The table below lists the calculated minimum optical phonon frequency and Young's modulus of 11 crystals of space group R32 that contain oxygen. All values were obtained with r2SCAN in the unnamed code.

```
crystal	min. optical phonon at Γ (cm⁻¹)	Young's modulus (GPa)
CrBiO3	87	122.4
YGaO3	130	181.4
ScAlO3	212	287.3
AlInO3	155	251.5
YInO3	138	168.9
ScGaO3	175	236.3
CdSnO3	82	145.1
ScInO3	162	199.2
GaInO3	134	214.8
YTlO3	103	117.7
YAlO3	125	213.0
```

When the crystals are compared pairwise, the one with the higher minimum optical phonon frequency mostly has the higher Young's modulus too. Not every pair follows the rule. For YInO3 the minimum optical phonon frequency is 138 cm⁻¹ and for YAlO3 it is 125 cm⁻¹, yet the Young's modulus of YInO3 (168.9 GPa) is lower than that of YAlO3 (213.0 GPa). The same kind of deviation is seen between ScInO3 and GaInO3. The minimum optical phonon frequency of ScInO3 is higher than that of GaInO3 (162 cm⁻¹ and 134 cm⁻¹), and yet the Young's modulus of ScInO3 is lower, at 199.2 GPa against 214.8 GPa.